This table covers 17 crystals of space group Pa-3. The elastic constant C11 and longitudinal speed of sound shown for each were computed with r2SCAN, and the runs were done in VASP.

| crystal | C11 (GPa) | longitudinal speed of sound (km/s) |
|---|---|---|
| SiO2 | 698.4 | 12.20 |
| GeO2 | 512.0 | 8.76 |
| RuO2 | 506.3 | 8.25 |
| NiP2 | 379.7 | 7.87 |
| SnO2 | 384.5 | 7.21 |
| PdP2 | 342.6 | 6.95 |
| IrO2 | 498.0 | 6.47 |
| PtP2 | 438.4 | 6.36 |
| PdAs2 | 254.9 | 5.20 |
| PtAs2 | 333.1 | 5.20 |
| AlSb | 101.6 | 4.78 |
| PtSb2 | 244.9 | 4.47 |
| NiTe2 | 132.7 | 4.06 |
| InAs | 97.0 | 4.02 |
| PdSe2 | 101.0 | 3.95 |
| PtTe2 | 138.4 | 3.69 |
| PdTe2 | 107.4 | 3.68 |

On the whole, a higher elastic constant C11 goes with a higher longitudinal speed of sound, but not in every case. One exception is IrO2, with an elastic constant C11 of 498.0 GPa and a longitudinal speed of sound of 6.47 km/s, compared with NiP2, with an elastic constant C11 of 379.7 GPa and a longitudinal speed of sound of 7.87 km/s. Its elastic constant C11 is higher, but its longitudinal speed of sound is lower. In this table, SiO2 has the highest longitudinal speed of sound, at 12.20 km/s, and PdTe2 the lowest, at 3.68 km/s.